Computed mean nearest-neighbour distance and surface energy of films with (10-10) faces

This data set lists the mean nearest-neighbour distance and surface energy of 10 films with (10-10) faces, all calculated with SevenNet-l3i5+D3(BJ) in SevenNet 0.13.0.

```
crystal         crystal structure    film  mean nearest-neighbour distance (Å)  surface energy (J/m²)
Na2MgPb(10-10)           P6_3/mmc  17.8 Å                                3.074                  0.597
InSb(10-10)              wurtzite   7.9 Å                                2.832                  0.425
CdS(10-10)               wurtzite  14.3 Å                                2.504                  0.494
GaInS3(10-10)                 R32   3.7 Å                                2.375                  0.225
AlP(10-10)               wurtzite  16.7 Å                                2.339                  1.048
InN(10-10)               wurtzite   6.1 Å                                2.086                  1.408
ZnO(10-10)               wurtzite   5.7 Å                                1.900                  1.085
Al5GaN6(10-10)               P31m  14.1 Å                                1.866                  2.698
Si5PbC6(10-10)               P31m   4.8 Å                                1.835                  2.948
AlN(10-10)               wurtzite   5.4 Å                                1.804                  2.485
```

Of all crystals in the table, Si5PbC6(10-10) has the highest surface energy (2.948 J/m²) and GaInS3(10-10) the lowest (0.225 J/m²). The surface energy and the mean nearest-neighbour distance tend to run in opposite directions here: a higher surface energy usually comes with a smaller mean nearest-neighbour distance. Compare Na2MgPb(10-10) with GaInS3(10-10). Although Na2MgPb(10-10) has the higher surface energy (0.597 J/m², against 0.225 J/m² for GaInS3(10-10)), its mean nearest-neighbour distance of 3.074 Å is larger than the 2.375 Å of GaInS3(10-10). If the table is split into the 3 crystals that contain nitrogen and the rest, the mean surface energy is 2.197 J/m² for the first group and 0.975 J/m² for the second.